**Calculated band gap and mean nearest-neighbour distance of crystals of three elements**

Quantum ESPRESSO calculations at the PBE+D3(BJ) level were carried out for 9 crystals of three elements, and the resulting band gap and mean nearest-neighbour distance are tabulated below. The mean atomic mass given in the table is derived from the formula, not from the calculations.

| crystal | structure | mean atomic mass (u) | band gap (eV) | mean nearest-neighbour distance (Å) |
|---|---|---|---|---|
| InAuI4 | P-3m1 | 136.6 | 0.00 | 3.01 |
| SiGeO4 | Cmmm | 27.5 | 2.96 | 1.81 |
| Cs2HgTe | Heusler | 148.5 | 1.80 | 3.85 |
| Rb5PI2 | P4/mmm | 89.0 | 0.51 | 3.55 |
| BaBiO3 | C2/m | 78.9 | 0.00 | 2.28 |
| BiSb3Te6 | Cm | 134.0 | 0.00 | 3.04 |
| LiInI4 | P-3m1 | 104.9 | 0.00 | 2.98 |
| CdPb2I6 | P3m1 | 143.1 | 1.92 | 3.16 |
| CdPbO2 | Pmma | 87.9 | 0.00 | 2.34 |

The mean atomic mass is mostly higher where the mean nearest-neighbour distance is larger. Against this trend, the mean atomic mass of Rb5PI2 (89.0 u) is lower than that of InAuI4 (136.6 u), even though the mean nearest-neighbour distance of Rb5PI2 (3.55 Å) is larger than that of InAuI4 (3.01 Å). The mean nearest-neighbour distance ranges from 1.81 Å for SiGeO4 to 3.85 Å for Cs2HgTe.